### Sheets that contain lead: band gap and ionisation energy from calculation

Listed here are 8 sheets that contain lead together with their band gap and ionisation energy, which were obtained from r2SCAN calculations in VASP. Structural relaxation had been carried out separately with rev-vdW-DF2, prior to the calculations reported here.

\begin{tabular}{lrrr}
\hline
crystal & form & band gap (eV) & ionisation energy (eV) \\
\hline
PbSeO3 & single layer & 4.182 & 6.2 \\
PbCl2 & turned 180°, Cl over Cl & 3.479 & 7.7 \\
Pb3SO6 & single layer & 3.151 & 6.2 \\
PbBr2 & 3 layers & 3.025 & 7.2 \\
SnPbO2 & single layer & 2.966 & 4.9 \\
PbO & 4 layers & 1.860 & 4.3 \\
PbSe & 3 layers & 1.330 & 4.6 \\
PbSb2Te4 & single layer & 1.026 & 5.2 \\
\hline
\end{tabular}

Among these crystals, PbSeO3 has the largest band gap, 4.182 eV, and PbSb2Te4 the smallest band gap, 1.026 eV. Crystals with a higher ionisation energy tend to have a larger band gap as well. An exception is PbSb2Te4: its ionisation energy (5.2 eV) is higher than that of PbO (4.3 eV), yet its band gap, 1.026 eV, is smaller than that of PbO (1.860 eV).